This table holds 8 point defects in crystals that contain barium. Each row gives the distance to the site's neighbours and change in volume per atom, calculated with PBE in GPAW.

| crystal | crystal structure | defect | mean distance to neighbours (Å) | change in volume (%) |
|---|---|---|---|---|
| BaClF | P4/nmm | 25% O | 2.692 | 1.39 |
| Ba3N | P6_3/mcm | 16.7% Ca | 2.404 | −6.01 |
| BaZrO3 | cubic perovskite | 16.7% N | 2.193 | 2.04 |
| BaTiO3 | Amm2 | 25% Ni | 1.918 | −2.55 |
| BaGaGeH | Cm | 11.1% La, +4.5% biaxial strain in the (11-20) plane | 2.405 | −0.45 |
| BaFeF4 | Cmc2_1 | Cu-doped, cell of 24 atoms | 2.256 | 1.14 |
| BaCu | P6_3/mmc | 25% Pd | 2.619 | 1.52 |
| BaSrLi2H6 | P4/mmm | 16.7% O | 1.907 | 1.61 |

The distance to the site's neighbours ranges from 1.907 Å for BaSrLi2H6 with 16.7% O to 2.692 Å for BaClF with 25% O. The distance to the site's neighbours neither rises nor falls in any clear way with the change in volume per atom here.